The table holds mean nearest-neighbour distance and entropy at 298 K for 11 crystals of space group Fm-3m that contain vanadium. The values come from PBEsol calculations run in VASP 6.6.1.

| crystal | mean nearest-neighbour distance (Å) | entropy at 298 K (J/(K·mol of atoms)) |
|---|---|---|
| VCr3 | 2.4622 | 22 |
| VMo3 | 2.6740 | 27 |
| V3Cr | 2.5258 | 27 |
| V3Mo | 2.5983 | 28 |
| V3W | 2.6059 | 29 |
| VW3 | 2.6916 | 30 |
| NbV3 | 2.6378 | 32 |
| TaV3 | 2.6419 | 33 |
| NbVIr6 | 2.7167 | 33 |
| Nb3V | 2.7724 | 34 |
| Ta3V | 2.7825 | 39 |

- Of all entries, Ta3V has the highest entropy at 298 K, at 39 J/(K·mol of atoms), and VCr3 the lowest, at 22 J/(K·mol of atoms).
- Where the entropy at 298 K is higher, the mean nearest-neighbour distance is mostly larger too.
- V3W goes against this: its entropy at 298 K is higher than that of VMo3 (29 J/(K·mol of atoms) against 27 J/(K·mol of atoms)), yet its mean nearest-neighbour distance is smaller (2.6059 Å against 2.6740 Å).
- The trend fails for TaV3 and VW3 as well: although TaV3 has the higher entropy at 298 K of the two (33 J/(K·mol of atoms), compared with 30 J/(K·mol of atoms) for VW3), its mean nearest-neighbour distance of 2.6419 Å is smaller than the 2.6916 Å of VW3.
- Replacing one element by the next one down its group raises the entropy at 298 K each time: V3Cr 27 J/(K·mol of atoms), V3Mo 28 J/(K·mol of atoms), V3W 29 J/(K·mol of atoms).